Listed here are 10 films that contain carbon with their density of states near the Fermi level, work function and mean nearest-neighbour distance. The values come from calculations with PBE, run in GPAW.

| crystal | crystal structure | film | DOS within 0.2 eV of the Fermi level (states/eV per atom) | work function (eV) | mean nearest-neighbour distance (Å) |
|---|---|---|---|---|---|
| Ti2TaC3(010) | Immm | 8.8 Å | 0.23 | 3.9 | 2.129 |
| ZrNbC2(001) | – | 9 Å, Zr at the surface | 0.28 | 3.4 | 2.230 |
| Hf2VC3(100) | C2/m | 20.3 Å | 0.35 | 4.0 | 2.170 |
| Si3C(11-20) | R3m | 5.1 Å | 0.38 | 5.0 | 1.990 |
| Si2GeC(010) | Cm | 5.2 Å | 0.41 | 5.0 | 2.007 |
| MoC(10-10) | NiAs type | 10.1 Å | 0.41 | 4.4 | 2.148 |
| TaVC2(110) | P4/mmm | 4.4 Å | 0.50 | 3.6 | 2.077 |
| TiNbAlC(11-20) | P-6m2 | 6.2 Å | 0.69 | 3.4 | 2.232 |
| TiWC(11-20) | P3m1 | 7.5 Å | 0.81 | 3.6 | 2.067 |
| Ta5Nb5Si3C2(11-20) | – | 8 Å, C at the surface | 0.83 | 4.1 | 2.260 |

No clear relation between mean nearest-neighbour distance and density of states near the Fermi level appears in this table. Of the crystals listed, Ta5Nb5Si3C2(11-20) has the highest density of states near the Fermi level, 0.83 states/eV per atom, and Ti2TaC3(010) the lowest, 0.23 states/eV per atom.